The table below gathers 16 films that contain selenium and gives their mean nearest-neighbour distance and surface energy, all calculated with PET-MAD-S 1.6 in UPET.

| crystal | crystal structure | film | mean nearest-neighbour distance (Å) | surface energy (J/m²) |
|---|---|---|---|---|
| Ta4SeS(110) | P4mm | 7.1 Å | 2.593 | 1.55 |
| La2SeNF(110) | C2/m | 15.1 Å | 2.467 | 0.93 |
| Mg3TeSeS(100) | Imm2 | 10.7 Å | 2.520 | 0.49 |
| MgSe(001) | rock salt | 13.6 Å | 2.696 | 0.42 |
| Pb4TeSe2S(001) | C2/m | 21.3 Å | 2.912 | 0.41 |
| GaSe(11-20) | NiAs type | 5.7 Å | 2.669 | 0.38 |
| Zn2TeSe(11-20) | P3m1 | 6.2 Å | 2.451 | 0.34 |
| PbSe(110) | rock salt | 13.2 Å | 2.882 | 0.31 |
| Zn3Hg2SeS4(010) | Imm2 | 4.0 Å | 2.314 | 0.31 |
| Sc2GeTe2Se2(010) | Imm2 | 8.7 Å | 2.672 | 0.29 |
| TlBiTeSe(11-20) | R3m | 8.7 Å | 2.859 | 0.29 |
| Cd2TeSe(11-20) | P3m1 | 6.8 Å | 2.655 | 0.29 |
| Pb3Te2Se(11-20) | P-3m1 | 9.1 Å | 2.959 | 0.27 |
| HgSe(110) | zinc blende | 8.9 Å | 2.600 | 0.20 |
| CdHgTeSe(11-20) | P3m1 | 4.5 Å | 2.636 | 0.20 |
| Ag2SnSeS2(100) | Cmc2_1 | 12.2 Å | 2.440 | 0.18 |

The highest surface energy in the table belongs to Ta4SeS(110), at 1.55 J/m², while Ag2SnSeS2(100) sits at the other end with 0.18 J/m². Knowing the mean nearest-neighbour distance of a crystal here says little about its surface energy, as the two do not follow each other in any clear way.